Computed longitudinal speed of sound, shear modulus and volume per atom for crystals that contain aluminium

Below are 9 crystals that contain aluminium with their longitudinal speed of sound, shear modulus and volume per atom. We computed them with EAM, using LAMMPS 22 Jul 2025.

```json
[
  {"crystal": "AlPtMo6", "structure": "Pm-3", "longitudinal speed of sound (km/s)": 6.0, "shear modulus (GPa)": 103.4, "volume per atom (Å³)": 16.23},
  {"crystal": "AlCu2Ag2", "structure": "R3m", "longitudinal speed of sound (km/s)": 4.3, "shear modulus (GPa)": 32.1, "volume per atom (Å³)": 15.15},
  {"crystal": "Al2Cu5Pt", "structure": "R-3m", "longitudinal speed of sound (km/s)": 3.8, "shear modulus (GPa)": 25.9, "volume per atom (Å³)": 12.90},
  {"crystal": "Ta3AlCo8", "structure": "C2/m", "longitudinal speed of sound (km/s)": 5.1, "shear modulus (GPa)": 63.7, "volume per atom (Å³)": 12.65},
  {"crystal": "Al12Cu3Pt", "structure": "Im-3m", "longitudinal speed of sound (km/s)": 5.6, "shear modulus (GPa)": 42.0, "volume per atom (Å³)": 15.48},
  {"crystal": "Al3Ag", "structure": "Cu3Au type", "longitudinal speed of sound (km/s)": 5.3, "shear modulus (GPa)": 27.5, "volume per atom (Å³)": 16.70},
  {"crystal": "AlW2Mo", "structure": "Imm2", "longitudinal speed of sound (km/s)": 5.4, "shear modulus (GPa)": 91.6, "volume per atom (Å³)": 16.32},
  {"crystal": "Al3Cu3Ag", "structure": "R3m", "longitudinal speed of sound (km/s)": 4.8, "shear modulus (GPa)": 30.3, "volume per atom (Å³)": 14.88},
  {"crystal": "Al12AgAu3", "structure": "Im-3m", "longitudinal speed of sound (km/s)": 4.4, "shear modulus (GPa)": 24.4, "volume per atom (Å³)": 16.80}
]
```

The longitudinal speed of sound and the shear modulus mostly go together: a higher longitudinal speed of sound usually means a higher shear modulus. Al3Ag and AlCu2Ag2 break the trend. With 5.3 km/s, the longitudinal speed of sound of Al3Ag is higher than the 4.3 km/s of AlCu2Ag2. The shear modulus of Al3Ag is lower, though: 27.5 GPa against 32.1 GPa. The 4 crystals that contain silver have a mean shear modulus of 28.6 GPa. For the others, the mean is 65.3 GPa.